### Transverse speed of sound, shear modulus and bulk modulus of crystals that contain gold from calculation

We calculated the transverse speed of sound, shear modulus and bulk modulus of 15 crystals that contain gold with EAM as implemented in LAMMPS 22 Jul 2025, and the table that follows reports the values obtained. Unlike the other columns, the mean atomic mass was not calculated but derived from the formula of each crystal.

| crystal | structure | transverse speed of sound (km/s) | shear modulus (GPa) | mean atomic mass (u) | bulk modulus (GPa) |
|---|---|---|---|---|---|
| Al12Ag3Au | Im-3m | 2.24 | 26.2 | 52.77 | 93.9 |
| Ti6AgAu | Fm-3m | 2.07 | 29.3 | 74.01 | 102.8 |
| Cu3Au | Cu3Au type | 1.41 | 24.4 | 96.90 | 104.6 |
| NiCu2Au | P2/m | 1.52 | 28.4 | 95.69 | 112.3 |
| Cu6AuPd | Fm-3m | 1.57 | 27.2 | 85.58 | 112.6 |
| Ag3Au | Cu3Au type | 1.63 | 34.3 | 130.15 | 112.8 |
| FeNi2Au | Pmma | 1.72 | 36.2 | 92.55 | 130.0 |
| Ni3Au | R-3m | 1.83 | 40.6 | 93.26 | 131.6 |
| Fe2Ni3Au3 | P-4m2 | 1.65 | 37.0 | 109.83 | 136.9 |
| FeNiAu2 | P4/mmm | 1.64 | 40.1 | 127.12 | 148.0 |
| AgAu2Pt | P-6m2 | 1.38 | 33.4 | 174.22 | 149.5 |
| Ag3Au2Pt | C2 | 1.55 | 37.4 | 152.10 | 149.6 |
| Au5Mo | P-3m1 | 1.21 | 25.4 | 180.13 | 155.1 |
| AuPd3 | Cmmm | 1.71 | 41.1 | 129.06 | 182.2 |
| TiAu4Pt4 | Cm | 1.27 | 29.8 | 179.56 | 189.5 |

The transverse speed of sound spans a range from 1.21 km/s for Au5Mo up to 2.24 km/s for Al12Ag3Au. As a rule, though not without exceptions, the crystals with a higher transverse speed of sound are those with a lower mean atomic mass. Not all crystals follow the trend, as Ag3Au and Cu3Au show. The transverse speed of sound is higher for Ag3Au (1.63 km/s versus 1.41 km/s), but the mean atomic mass of Ag3Au, 130.15 u, is higher than that of Cu3Au, 96.90 u.